# Worked example on crystals that contain nitrogen: bulk modulus, Poisson's ratio and shear modulus

Using UPET with PET-MAD-S 1.6, the bulk modulus, Poisson's ratio and shear modulus were calculated for each of 8 crystals that contain nitrogen, and the table records the results.

<table>
<tr><th>crystal</th><th>bulk modulus (GPa)</th><th>Poisson's ratio</th><th>shear modulus (GPa)</th></tr>
<tr><td>TaWCN (Cm)</td><td>284.1</td><td>0.23</td><td>189.5</td></tr>
<tr><td>HfNb2MoN4 (Pmm2)</td><td>246.3</td><td>0.20</td><td>182.5</td></tr>
<tr><td>V4N5 (I4/m)</td><td>270.2</td><td>0.25</td><td>160.9</td></tr>
<tr><td>Sc5InN6 (C2/m)</td><td>191.8</td><td>0.20</td><td>144.9</td></tr>
<tr><td>Al5GaN6 (P31m)</td><td>192.8</td><td>0.24</td><td>123.7</td></tr>
<tr><td>HfTa2CN2 (P3m1)</td><td>236.0</td><td>0.28</td><td>121.9</td></tr>
<tr><td>Ta8CN7 (Pm)</td><td>229.2</td><td>0.36</td><td>69.0</td></tr>
<tr><td>In4P3N (P-43m)</td><td>78.1</td><td>0.33</td><td>29.6</td></tr>
</table>

Crystals with a higher Poisson's ratio mostly had a lower shear modulus, though the tendency was not strict. For TaWCN compared with Sc5InN6, the tendency was reversed. The Poisson's ratio was 0.23 against 0.20, while the shear modulus was 189.5 GPa against 144.9 GPa, so TaWCN had the higher Poisson's ratio and still the higher shear modulus. The highest shear modulus in the table belonged to TaWCN, at 189.5 GPa, while In4P3N had the lowest shear modulus, at 29.6 GPa. The calculations said nothing about whether every one of these crystals can be synthesised. Some are known only as predictions.